## Films that contain manganese: net spin moment per atom and work function

The net spin moment per atom and work function shown here were obtained from PBEsol calculations in the unnamed code for 17 films that contain manganese.

| crystal | crystal structure | film | net moment per atom (μB) | work function (eV) |
|---|---|---|---|---|
| MnCoNiPt(110) | Pmm2 | 4.3 Å | 1.7 | 5.022 |
| Mn3Cd2Te5(11-20) | R3m | 6.8 Å | 1.5 | 4.762 |
| MnCoSn(11-20) | P6_3/mmc | 8.6 Å | 1.4 | 4.610 |
| MnAl(101) | P4/mmm | 10.7 Å | 1.2 | 4.666 |
| Mn2FeCoPd2Si2(110) | – | 8 Å, Co at the surface | 1.1 | 4.767 |
| MnCo2Si(110) | Heusler | 5.9 Å | 1.0 | 4.848 |
| Mn2CoNiP2(010) | P2_1/m | 5.1 Å | 1.0 | 4.674 |
| Mn5Al3Co10Sn2(110) | – | 10 Å, Sn at the surface | 1.0 | 4.648 |
| MnCrAs2(010) | – | 12 Å, Cr at the surface | 0.9 | 3.861 |
| MnFeB2(100) | Pmn2_1 | 8.9 Å | 0.8 | 4.836 |
| NaMnP(100) | P4/nmm | 5.6 Å | 0.8 | 3.202 |
| MnP(100) | Pnma | 10.3 Å | 0.8 | 4.902 |
| MgMnGe(100) | P4/nmm | 7.7 Å | 0.7 | 4.278 |
| ScMnNi2P2(010) | Pmc2_1 | 13.7 Å | 0.5 | 3.150 |
| MnReGe2(001) | P2_1 | 9.6 Å | 0.4 | 4.662 |
| Ba2TiMnSe6(10-10) | P-3m1 | 6.0 Å | 0.3 | 3.985 |
| MnFe2Ni3B6(010) | – | 9 Å, Mn at the surface | 0.1 | 5.090 |

The work function and the net spin moment per atom did not appear to be related in any clear way. MnCoNiPt(110) came out with the largest net spin moment per atom, 1.7 μB, and MnFe2Ni3B6(010) with the smallest net spin moment per atom, 0.1 μB.